Computed with PBEsol (VASP): lattice parameter c and band gap for 9 crystals of space group P422 that contain oxygen. The band gaps here are from PBEsol, which typically gives values smaller than measured.

```
crystal       c (Å)  band gap (eV)
ZrHfGe2O8     4.692          3.672
V2BiSbO8      4.791          0.727
HfTi2VO8      4.796          0.000
ZrHfV2O8      4.807          0.000
HfTi2GeO8     4.824          0.521
HfTi2NbO8     4.838          0.000
ZrHfTi2O8     4.861          2.946
Na4SrCaV8O24  4.977          2.870
ZrHfSn2O8     5.027          2.901
```

Mean band gap: 2.380 eV for the 4 crystals that contain zirconium, 0.824 eV for the others. Here the band gap and the lattice parameter c look unrelated.